### Table of mean nearest-neighbour distance, surface energy, work function and density of states near the Fermi level for films with (001) faces

The table lists the mean nearest-neighbour distance, surface energy, work function and density of states near the Fermi level of 10 films with (001) faces, as calculated with PBE in VASP.

```
crystal      crystal structure    film  mean nearest-neighbour distance (Å)  surface energy (J/m²)  work function (eV)  DOS within 0.2 eV of the Fermi level (states/eV per atom)
CoB(001)                  Pnma   7.8 Å                                 1.91                    3.1                 5.1                                                       0.80
WMo2(001)                 Fmmm  13.4 Å                                 2.69                    2.8                 4.5                                                       0.78
Ti2N(001)               rutile   7.6 Å                                 2.01                    2.7                 3.2                                                       0.97
Fe2Co3(001)             I4/mmm  21.3 Å                                 2.42                    2.3                 4.1                                                       0.68
Mg3Ru2(001)             P4_132   3.5 Å                                 2.63                    1.4                 3.9                                                       1.02
NiGe(001)                 Pnma   8.8 Å                                 2.37                    1.4                 4.5                                                       0.51
TiN(001)             rock salt   4.3 Å                                 2.05                    1.3                 2.6                                                       0.58
ScSb(001)            rock salt  14.7 Å                                 2.90                    0.5                 4.3                                                       0.18
YS(001)              rock salt  13.8 Å                                 2.72                    0.5                 2.5                                                       0.41
InAs(001)            rock salt  17.3 Å                                 2.82                    0.3                 4.5                                                       0.62
```

CoB(001) has the highest surface energy of the table, 3.1 J/m², and InAs(001) the lowest, 0.3 J/m². Where the surface energy is higher, the mean nearest-neighbour distance is usually smaller. WMo2(001) does not follow this tendency. Compared with TiN(001), it has the higher surface energy (2.8 J/m² against 1.3 J/m²), but the larger mean nearest-neighbour distance (2.69 Å against 2.05 Å).